Calculated outward shift of the neighbours, gap between filled and empty levels and maximum shift of a host atom of point defects in crystals that contain chromium

For 12 point defects in crystals that contain chromium, we calculated the outward shift of the neighbours, gap between filled and empty levels and maximum shift of a host atom with PBE as implemented in the unnamed plane-wave code.

| crystal | crystal structure | defect | mean outward shift of neighbours (Å) | gap between filled and empty levels (eV) | max. shift of a host atom (Å) |
|---|---|---|---|---|---|
| CrAgTe2 | R3m | Te-on-Cr antisite, cell of 28 atoms | 0.19 | 0.00 | 0.37 |
| NaLiCr2O4 | P-1 | Cr vacancy, cell of 31 atoms | 0.16 | 0.00 | 0.23 |
| KCrP2S7 | C2 | S vacancy (site 4 of 4), cell of 32 atoms | -0.22 | 1.09 | 0.42 |
| KCrO2 | C2/m | K vacancy, cell of 31 atoms | 0.04 | 0.00 | 0.16 |
| CrAgSe2 | R3m | Ag-on-Cr antisite, +1% biaxial strain in the (0001) plane, cell of 28 atoms | 0.17 | 0.06 | 0.80 |
| ZnCr2O4 | I4_1/amd | O vacancy, cell of 27 atoms | -0.12 | 0.83 | 0.37 |
| CrPb2O5 | C2/m | Pb vacancy (3-fold site), cell of 31 atoms | 0.46 | 1.23 | 0.93 |
| CaCrO4 | I4_1/amd | Cr-on-Ca antisite, cell of 36 atoms | -0.02 | 0.40 | 0.38 |
| LiCrSi2O6 | C2/c | Si-on-Cr antisite, cell of 40 atoms | -0.18 | 0.00 | 0.26 |
| CrAl3Cd2S8 | R-3m | S vacancy (next to 3 Al and 1 Cd), cell of 27 atoms | -0.23 | 0.70 | 1.12 |
| Cr2CdS4 | spinel | Cr-on-Cd antisite, cell of 28 atoms | -0.13 | 0.00 | 0.13 |
| Cr4AlCuS8 | F-43m | Cr vacancy, cell of 27 atoms | 0.07 | 0.00 | 0.18 |

- The largest maximum shift of a host atom in the table belongs to the S vacancy in CrAl3Cd2S8, at 1.12 Å, and the smallest maximum shift of a host atom to the Cr-on-Cd antisite in Cr2CdS4, at 0.13 Å.
- There is a tendency for the maximum shift of a host atom to be larger where the gap between filled and empty levels is larger.
- The O vacancy in ZnCr2O4 and the Ag-on-Cr antisite in CrAgSe2 run against this tendency. The O vacancy in ZnCr2O4 has the larger gap between filled and empty levels of the two (0.83 eV against 0.06 eV), yet its maximum shift of a host atom is smaller (0.37 Å against 0.80 Å).
- A further exception is found for the S vacancy in KCrP2S7 relative to the S vacancy in CrAl3Cd2S8. Its gap between filled and empty levels of 1.09 eV is larger than the value of 0.70 eV for the S vacancy in CrAl3Cd2S8. Its maximum shift of a host atom, however, is smaller, at 0.42 Å compared with 1.12 Å.